Below you will find 13 crystals of space group R3, together with their minimum direct gap and formation energy. These numbers were calculated using SIESTA and PBE.

```
crystal    minimum direct gap (eV)  formation energy (eV/atom)
Ru4Si3Ge                       0.3                     -0.4931
CaTiSb2S6                      0.9                     -1.0097
NbAlCd2S6                      1.1                     -0.7923
YIn3O6                         2.0                     -2.1250
LiTa2AgO6                      2.4                     -2.4665
LaGaBi2O6                      2.5                     -1.8271
YGa3O6                         2.8                     -2.2939
ScGa3O6                        3.0                     -2.2100
Li2NbPO6                       3.2                     -2.2363
LaGaB2O6                       3.6                     -2.5502
LaAl2GaO6                      3.8                     -2.7276
ScAl2GaO6                      4.3                     -2.7584
YAl3O6                         4.9                     -3.1817
```

As a rule, crystals with a higher formation energy have a smaller minimum direct gap, though there are exceptions. Compared with LiTa2AgO6, ScGa3O6 has the higher formation energy (-2.2100 eV/atom against -2.4665 eV/atom), yet its minimum direct gap of 3.0 eV is larger than the 2.4 eV of LiTa2AgO6. The series YAl3O6 4.9 eV, YGa3O6 2.8 eV, YIn3O6 2.0 eV changes just one element, going down a group of the periodic table. At each step, the minimum direct gap decreases.